The lattice parameter a and lattice parameter b of crystals of space group Fddd

Using the unnamed code with r2SCAN+rVV10, the lattice parameter a and lattice parameter b were computed for 7 crystals of space group Fddd. The table below summarises the results.

| crystal | a (Å) | b (Å) |
|---|---|---|
| ScHO | 6.7738 | 7.975 |
| InOF | 7.0301 | 8.375 |
| AuHO | 6.9376 | 8.032 |
| InHO | 7.4078 | 7.693 |
| YHO | 7.2218 | 8.698 |
| In2Co | 5.1402 | 9.429 |
| LaHO | 7.5923 | 9.511 |

Within this table, the lattice parameter b showed no consistent dependence on the lattice parameter a. The largest lattice parameter a in the table was that of LaHO (7.5923 Å), and the smallest was that of In2Co (5.1402 Å). The lattice parameter a increased steadily along the series ScHO 6.7738 Å, YHO 7.2218 Å, LaHO 7.5923 Å, in which a single element was replaced by the one below it in the same group.